Volume per atom, minimum direct gap and density in crystals that contain tungsten, calculated values

Each row gives one of 14 crystals that contain tungsten, with the volume per atom, minimum direct gap and density calculated with r2SCAN+D3(BJ) in VASP 6.6.1.

```
crystal     structure  volume per atom (Å³)  minimum direct gap (eV)  density (g/cm³)
WSe3           P4/mbm                 35.49                     0.86             4.92
W3MoS8            R3m                 17.92                     1.86             6.98
W2Mo2Se3S5         Cm                 18.92                     1.66             7.00
W2MoSeS5           Cm                 18.39                     1.63             7.05
W2Mo2Se7S          Pm                 20.19                     1.37             7.85
W2SeS3         Pmn2_1                 18.62                     1.62             8.07
W2TeS3         Pmc2_1                 19.96                     1.46             8.20
W3MoTe4S4        P3m1                 21.20                     1.31             8.40
WSeS             C2/m                 19.34                     1.65             8.44
WSeS            P-6m2                 19.20                     1.00             8.50
W4Se5S3            Pm                 19.54                     1.45             8.68
W2TeSeS2         P3m1                 20.19                     1.36             8.75
W2Se3S             Cm                 19.95                     1.57             8.83
W2TeSe3          C2/m                 21.88                     1.36             9.26
```

The volume per atom mostly falls as the minimum direct gap rises across the table. One exception is W2Mo2Se7S. It has a larger minimum direct gap than WSeS (P-6m2), 1.37 eV against 1.00 eV, but a larger volume per atom, 20.19 Å³ against 19.20 Å³. The minimum direct gap ranges from 0.86 eV for WSe3 to 1.86 eV for W3MoS8.